### Calculated volume per atom, maximum zone-centre phonon frequency without LO shift and formation energy of crystals of space group R-3

This table gathers calculated values of the volume per atom, maximum zone-centre phonon frequency without LO shift and formation energy for 12 crystals of space group R-3. All of them come from MACE-MPA-0 calculations run in MACE.

```
crystal     volume per atom (Å³)  max. phonon at Γ, no LO shift (cm⁻¹)  formation energy (eV/atom)
La2ScGaO6                 12.771                                657.20                     -3.2504
La2ZrZnO6                 13.750                                659.61                     -3.1313
Ba2BiSbO6                 16.318                                665.31                     -2.1965
Sr2LaRuO6                 15.121                                690.67                     -2.5176
Gd2AlGaO6                 11.004                                713.03                     -3.0938
Sr2YRuO6                  14.177                                728.75                     -2.5794
Ba2LaTaO6                 16.617                                740.03                     -3.2531
Sr2ScRuO6                 13.084                                744.67                     -2.6222
TaNbCu2O6                 11.474                                771.37                     -2.0467
Li2MgSi2O6                10.686                               1016.64                     -2.4986
CuHgC2O6                  11.155                               1305.29                     -1.1162
CdHgC2O6                  12.458                               1330.07                     -1.3143
```

For most pairs of crystals in the table, the one whose formation energy is higher also has the higher maximum zone-centre phonon frequency without LO shift. Not every pair fits the tendency. The formation energy of Ba2BiSbO6 (-2.1965 eV/atom) is higher than that of Ba2LaTaO6 (-3.2531 eV/atom), but the maximum zone-centre phonon frequency without LO shift of Ba2BiSbO6, 665.31 cm⁻¹, is lower than the 740.03 cm⁻¹ found for Ba2LaTaO6. Of the crystals in the table, CdHgC2O6 has the highest maximum zone-centre phonon frequency without LO shift, at 1330.07 cm⁻¹, and La2ScGaO6 the lowest maximum zone-centre phonon frequency without LO shift, at 657.20 cm⁻¹. The comparison of Sr2LaRuO6 with Li2MgSi2O6 shows that nearly equal formation energy (-2.5176 eV/atom against -2.4986 eV/atom) can come with a clearly different maximum zone-centre phonon frequency without LO shift (690.67 cm⁻¹ against 1016.64 cm⁻¹).